This table holds calculated volume per atom and density of states near the Fermi level for 14 crystals that contain bismuth. The method was PBE, run in VASP 6.6.1. One column is different: the mean atomic mass is taken from the formula, not from the calculations.

```
crystal     structure  mean atomic mass (u)  volume per atom (Å³)  DOS within 0.2 eV of the Fermi level (states/eV per atom)
In3Ag3BiSb         Pm                   125                  25.4                                                        0.4
GaAg6Bi          Pmm2                   116                  19.8                                                        0.3
GaCu6Bi         P-6m2                    82                  14.7                                                        0.3
CoCuSnBi         P3m1                   113                  19.3                                                        0.7
GaGeBiSe4       I-4m2                    95                  25.5                                                        0.3
CuAuSn4Bi4         C2                   157                  27.9                                                        0.5
SrCaHfBiO6      F-43m                    61                  15.3                                                        0.2
BaNaNbBiO6      F-43m                    56                  15.2                                                        0.2
AlGa3Bi4        P-43m                   134                  33.5                                                        0.1
AlCu6Bi          Pmm2                    77                  14.6                                                        0.3
Mg3BiAs          Cmme                    71                  27.3                                                        0.3
PtBi2            P31m                   204                  27.1                                                        0.4
CuAg2Bi          Pmm2                   122                  19.9                                                        0.4
GaCd6Bi          R-3m                   119                  24.8                                                        0.4
```

Here mean atomic mass and volume per atom mostly rise together. A higher mean atomic mass usually comes with a larger volume per atom. GaAg6Bi is an exception. Its mean atomic mass is higher than that of Mg3BiAs (116 u against 71 u). Yet its volume per atom is smaller: 19.8 Å³ against 27.3 Å³.